## Band gap and effective hole mass of crystals of three elements

For 12 crystals of three elements we have calculated the band gap and effective hole mass with LDA, and the runs were done in CP2K 2026.2. The results are tabulated below. The geometries used here come from an earlier relaxation with r2SCAN+D3(BJ). The column of mean atomic mass comes from the chemical formula, not from the calculations.

<table>
<tr><th>crystal</th><th>structure</th><th>band gap (eV)</th><th>hole mass (mₑ)</th><th>mean atomic mass (u)</th></tr>
<tr><td>Mo4SeS7</td><td>Cm</td><td>0.83</td><td>0.76</td><td>57</td></tr>
<tr><td>Ga4Se3S</td><td>Cm</td><td>0.86</td><td>0.26</td><td>68</td></tr>
<tr><td>ZnSi2H6</td><td>P2_1/c</td><td>2.33</td><td>1.30</td><td>14</td></tr>
<tr><td>GaB5N6</td><td>P-62m</td><td>3.71</td><td>0.89</td><td>17</td></tr>
<tr><td>GaInS2</td><td>P6_3mc</td><td>0.77</td><td>0.28</td><td>62</td></tr>
<tr><td>B2PN</td><td>Amm2</td><td>1.00</td><td>0.48</td><td>17</td></tr>
<tr><td>Ga4Se3S</td><td>P3m1</td><td>0.82</td><td>0.25</td><td>68</td></tr>
<tr><td>MoTeS</td><td>R3m</td><td>0.42</td><td>0.85</td><td>85</td></tr>
<tr><td>ScB5N6</td><td>P-62m</td><td>2.22</td><td>2.00</td><td>15</td></tr>
<tr><td>MgSn5O6</td><td>P4mm</td><td>0.47</td><td>1.25</td><td>59</td></tr>
<tr><td>AlB6N7</td><td>Fmm2</td><td>3.08</td><td>1.11</td><td>14</td></tr>
<tr><td>Ga2Ge4O11</td><td>P-1</td><td>1.85</td><td>3.72</td><td>36</td></tr>
</table>

Band gap runs from 0.42 eV for MoTeS up to 3.71 eV for GaB5N6. By and large, the mean atomic mass falls as the band gap rises. Crystals whose band gap is larger tend to have a mean atomic mass that is lower. Ga4Se3S (Cm) goes against this: its band gap is larger than that of MgSn5O6 (0.86 eV against 0.47 eV), yet its mean atomic mass is higher (68 u against 59 u). Of the crystals listed, 4 contain boron. Their mean band gap is 2.50 eV, whilst the others come to 1.04 eV.